### Results for point defects in crystals that contain oxygen: gap between filled and empty levels and outward shift of the neighbours

Below are the gap between filled and empty levels and outward shift of the neighbours of 8 point defects in crystals that contain oxygen. All values were calculated at the PBE level with VASP 6.6.1.

| crystal | crystal structure | defect | gap between filled and empty levels (eV) | mean outward shift of neighbours (Å) |
|---|---|---|---|---|
| Ta2O5 | C2/m | Ta vacancy, cell of 27 atoms | 0.3 | 0.003 |
| TaNbO5 | Pm | O vacancy (site 3 of 5), cell of 27 atoms | 0.3 | 0.013 |
| AlInO3 | R3c | Al vacancy, cell of 39 atoms | 0.0 | 0.196 |
| Li2V3MnO8 | R3m | Li vacancy (6-fold site), cell of 27 atoms | 0.0 | 0.071 |
| MgZnO2 | C2/m | Mg-on-Zn antisite, cell of 32 atoms | 2.2 | −0.030 |
| AlGaIn2O6 | P-6m2 | O vacancy (next to 1 Ga and 3 In), cell of 29 atoms | 0.3 | −0.021 |
| Ba2SnPbO6 | C2/m | O vacancy (4-fold site), cell of 29 atoms | 0.5 | 0.002 |
| Mg3Zn2CdO6 | P3m1 | Mg-on-Zn antisite (site 1 of 2), cell of 36 atoms | 1.0 | −0.020 |

- The gap between filled and empty levels and the outward shift of the neighbours broadly move in opposite directions. Crystals with a larger gap between filled and empty levels mostly have a smaller outward shift of the neighbours.
- One departure from the trend: the O vacancy in Ba2SnPbO6 has a larger gap between filled and empty levels than the O vacancy in AlGaIn2O6 (0.5 eV versus 0.3 eV), while its outward shift of the neighbours is larger (0.002 Å versus −0.021 Å).
- Of the crystals listed, the Al vacancy in AlInO3 has the largest outward shift of the neighbours, at 0.196 Å, while the Mg-on-Zn antisite in MgZnO2 has the smallest, at −0.030 Å.